Calculated Young's modulus, elastic constant C33, elastic constant C11 and minimum direct gap for crystals that contain nitrogen

The table below lists Young's modulus, elastic constant C33, elastic constant C11 and minimum direct gap for 10 crystals that contain nitrogen. All values are calculated, using optB88-vdW in SIESTA.

| crystal | Young's modulus (GPa) | C33 (GPa) | C11 (GPa) | minimum direct gap (eV) |
|---|---|---|---|---|
| ZnSiN2 (R-3m) | 297.8 | 447.35 | 499.88 | 2.8 |
| B2PN (P-4m2) | 471.9 | 478.82 | 493.00 | 0.7 |
| ZnGeN2 (R-3m) | 294.9 | 419.94 | 400.41 | 0.7 |
| ScAlInN3 (P3m1) | 294.9 | 412.06 | 375.88 | 2.3 |
| YScAlN3 (P3m1) | 293.1 | 414.72 | 354.79 | 1.6 |
| GaBN2 (R3m) | 315.8 | 611.90 | 352.18 | 3.3 |
| Y2InN3 (P-3m1) | 221.5 | 293.31 | 303.79 | 2.0 |
| YGaN2 (R-3m) | 116.2 | 329.93 | 296.35 | 1.6 |
| YAlN2 (P3m1) | 109.4 | 206.46 | 192.34 | 2.6 |
| Sr2NF (R-3m) | 100.2 | 93.09 | 134.50 | 1.6 |

The elastic constant C33 ranges from 93.09 GPa for Sr2NF to 611.90 GPa for GaBN2. Crystals with a higher elastic constant C33 mostly have a higher Young's modulus as well. It's a tendency, not a rule. The trend breaks for YScAlN3 and ScAlInN3. Their elastic constants C33 are 414.72 GPa and 412.06 GPa, their Young's moduli 293.1 GPa and 294.9 GPa. So YScAlN3 has the higher elastic constant C33 but a lower Young's modulus.